We calculate the net spin moments per atom of 14 crystals of space group R3m with PBE in GPAW, and the following table reports the results. All structures enter these calculations after a prior relaxation with PBEsol. The column of mean atomic masses follows from the formulas and owes nothing to the calculations.

```json
[
  {"crystal": "ScFeSb2O6", "net moment per atom (μB)": 0.50, "mean atomic mass (u)": 44.03},
  {"crystal": "Fe3PO7", "net moment per atom (μB)": 1.36, "mean atomic mass (u)": 28.23},
  {"crystal": "TiCrCN", "net moment per atom (μB)": 0.43, "mean atomic mass (u)": 31.47},
  {"crystal": "NbCrSiC", "net moment per atom (μB)": 0.15, "mean atomic mass (u)": 46.25},
  {"crystal": "MnCdTe2", "net moment per atom (μB)": 1.25, "mean atomic mass (u)": 105.64},
  {"crystal": "BiFeO3", "net moment per atom (μB)": 0.62, "mean atomic mass (u)": 62.56},
  {"crystal": "CrCuS2", "net moment per atom (μB)": 0.75, "mean atomic mass (u)": 44.92},
  {"crystal": "LaFeAs2O6", "net moment per atom (μB)": 0.50, "mean atomic mass (u)": 44.06},
  {"crystal": "AlWMo3S8", "net moment per atom (μB)": 0.06, "mean atomic mass (u)": 58.09},
  {"crystal": "Li4In2CoAg", "net moment per atom (μB)": 0.07, "mean atomic mass (u)": 53.03},
  {"crystal": "MnHgTe2", "net moment per atom (μB)": 1.24, "mean atomic mass (u)": 127.68},
  {"crystal": "KTiPCl", "net moment per atom (μB)": 0.25, "mean atomic mass (u)": 38.35},
  {"crystal": "MnZnTe2", "net moment per atom (μB)": 1.24, "mean atomic mass (u)": 93.88},
  {"crystal": "Co7W3Mo3", "net moment per atom (μB)": 0.10, "mean atomic mass (u)": 96.30}
]
```

Fe3PO7 shows the largest net spin moment per atom in the table (1.36 μB), while AlWMo3S8 shows the smallest (0.06 μB). In this table the net spin moment per atom and the mean atomic mass show no clear relation. If we separate the 3 crystals that contain tellurium from the rest, their mean net spin moment per atom is 1.24 μB, against 0.44 μB for the remainder.